## Gap between filled and empty levels and defect formation energy in a set of point defects in crystals that contain scandium

This brief collects calculated values of gap between filled and empty levels and defect formation energy for 10 point defects in crystals that contain scandium. All calculations were done with PBEsol in GPAW.

```
crystal	crystal structure	defect	gap between filled and empty levels (eV)	defect formation energy (eV)
ScNbSi2Te8	Cm	Si vacancy (next to 1 Nb and 3 Te), cell of 35 atoms	0.0	1.5
ScAl5N6	Cm	N vacancy (site 1 of 6), cell of 35 atoms	0.0	5.0
ScAlInN3	P3m1	N vacancy (next to 3 Al and 3 Sc), cell of 23 atoms	0.0	4.2
ScSbTe2Se	–	Se-on-Sb antisite, sheet, cell of 35 atoms	0.0	1.0
ScInSi2O7	C2	In interstitial, cell of 34 atoms	0.2	4.3
ScAlCu2O4	P2/m	O interstitial, cell of 33 atoms	0.3	-0.2
YSc2InN4	Pmm2	Sc-on-Y antisite, +2% biaxial strain in the (001) plane, cell of 32 atoms	0.7	-0.2
Y2Sc2InN5	C2/m	Sc-on-Y antisite, cell of 30 atoms	0.7	-0.3
ScIn2Cu3O6	C2/m	Sc-on-In antisite, cell of 36 atoms	1.3	-5.0
ScAl3O6	P-3m1	Sc-on-Al antisite (5-fold site), cell of 40 atoms	4.1	-0.2
```

On the whole, the gap between filled and empty levels and the defect formation energy move in opposite directions: a larger gap between filled and empty levels mostly goes with a lower defect formation energy. One exception is the In interstitial in ScInSi2O7. Its gap between filled and empty levels of 0.2 eV is larger than the 0.0 eV of the Se-on-Sb antisite in ScSbTe2Se, but its defect formation energy, 4.3 eV, is higher than that of the Se-on-Sb antisite in ScSbTe2Se, 1.0 eV. Taking only the 4 crystals that contain oxygen, the gap between filled and empty levels averages 1.5 eV. The remaining crystals average 0.2 eV.

The defects here carry no charge, and the energies assume exchange of atoms with the pure elements.